Density of states near the Fermi level and maximum atomic spin moment of point defects in crystals that contain iron

For 15 point defects in crystals that contain iron, the density of states near the Fermi level and maximum atomic spin moment given below were obtained from LDA calculations performed with SIESTA 5.4.2. Structural relaxation had been carried out beforehand using PBEsol.

| crystal | crystal structure | defect | DOS within 0.4 eV of the Fermi level (states/eV per atom) | max. spin moment of an atom (μB) |
|---|---|---|---|---|
| KFeF3 | I4/mcm | O interstitial, cell of 31 atoms | 0.559 | 3.89 |
| Sr2TiFeO6 | P4/mmm | Pt-doped, cell of 40 atoms | 0.176 | 2.92 |
| Cr4FeCuS8 | F-43m | 12.5% P | 0.626 | 2.89 |
| FeNi5Pt2 | P4/mmm | 10% Pd | 1.292 | 2.80 |
| Li2FeNiO4 | I-4m2 | Ni vacancy, cell of 31 atoms | 0.405 | 2.64 |
| Fe3Ni2 | P4/mmm | 8.33% Co | 0.968 | 2.57 |
| FeCo2Ni | P4/mmm | 25% Cu | 1.174 | 2.56 |
| FePdPb4 | I422 | 25% Cu | 0.658 | 2.52 |
| FeCo2B | Pnma | 25% Mn | 1.034 | 2.46 |
| Fe3Co | R-3m | 20% Ni | 0.950 | 2.38 |
| Fe3Sn | P6_3/mmc | 25% Pb | 0.804 | 2.25 |
| YScFe4 | F-43m | Fe vacancy, cell of 23 atoms | 1.073 | 1.58 |
| FeCoB2 | Pmn2_1 | 12.5% Al | 0.580 | 0.88 |
| LiFeP | P4/nmm | 12.5% Cr | 0.588 | 0.72 |
| Fe3NiB4 | Pm | 25% C | 0.706 | 0.67 |

A comparison of the density of states near the Fermi level with the maximum atomic spin moment reveals no clear trend for the crystals listed. For the 3 crystals that contain boron, the mean maximum atomic spin moment amounts to 1.34 μB. The remaining crystals average 2.48 μB.